The band gaps on the k-point mesh of crystals that contain iron

The following table lists 8 crystals that contain iron together with their band gaps on the k-point mesh, values that were obtained from PBE+U calculations carried out in VASP. A gap below 0.1 eV counts as zero. The mean atomic mass requires no calculation, since it is fixed by the chemical formula alone.

| crystal | structure | mean atomic mass (u) | gap on the k-point mesh (eV) |
|---|---|---|---|
| Ca3Ta2FeO9 | C2 | 45.5 | 2.82 |
| BaNaFeO3 | Cmce | 44.0 | 2.70 |
| Cs4Fe2O5 | C2/c | 65.8 | 2.66 |
| Cs2MnFeF8 | P2_1/c | 44.0 | 2.00 |
| Sr4In2Fe2O9 | Fmmm | 49.2 | 1.66 |
| VAl2Fe3O8 | C2/m | 28.6 | 1.18 |
| BaMnFeO4 | Cmc2_1 | 44.6 | 1.03 |
| Gd2Al2Fe15 | R-3m | 63.5 | 0.00 |

Of all the crystals listed, Ca3Ta2FeO9 shows the largest band gap on the k-point mesh (2.82 eV), while the smallest band gap on the k-point mesh belongs to Gd2Al2Fe15 (0.00 eV). For the crystals considered here, knowing the band gap on the k-point mesh says little about the mean atomic mass, as no consistent relation between them can be seen. Although the band gap on the k-point mesh of BaNaFeO3 (2.70 eV) is almost identical to that of Cs4Fe2O5 (2.66 eV), the two differ markedly in mean atomic mass, with 44.0 u against 65.8 u.